**Crystals that contain tin: mean nearest-neighbour distance and density**

Using optB88-vdW in VASP 6.6.1, I worked out the mean nearest-neighbour distance and density for 16 crystals that contain tin, and these calculated values make up the table below. The column for mean atomic mass follows from the formula alone and did not need any calculation.

```
crystal	mean nearest-neighbour distance (Å)	density (g/cm³)	mean atomic mass (u)
SnTe (rock salt)	3.21	6.20	123
Sn2TeSe (R-3m)	3.08	6.09	111
Sn2SeS (P4/mmm)	2.98	5.47	87
Sn3SeS2 (P-3m1)	2.94	5.34	83
GeSn (zinc blende)	2.70	5.26	96
Ge2Sn3 (R-3m)	2.69	5.29	100
SnS (Pnma)	2.66	4.97	75
SnS2 (Fd-3m)	2.60	4.23	61
Ge3Sn (P-4m2)	2.58	5.13	84
GeSnSe2S2 (P2/m)	2.56	4.83	69
Zn5SnTeSe5 (P3m1)	2.53	5.24	81
GeSnS4 (P2/m)	2.50	4.05	53
Si2GeSn (P3m1)	2.49	4.09	62
BeAu2SnS4 (I-4)	2.27	6.33	81
SnO2 (Pbcn)	2.06	6.81	50
GeSnO4 (Cmmm)	1.94	6.40	43
```

Broadly speaking, the mean atomic mass and the mean nearest-neighbour distance rise together, though there are some exceptions. One exception concerns BeAu2SnS4 and SnS2. The mean atomic mass is higher for BeAu2SnS4 (81 u) than for SnS2 (61 u), while the mean nearest-neighbour distance of BeAu2SnS4, at 2.27 Å, is smaller than that of SnS2, at 2.60 Å. The mean nearest-neighbour distance ranges from 1.94 Å for GeSnO4 up to 3.21 Å for SnTe.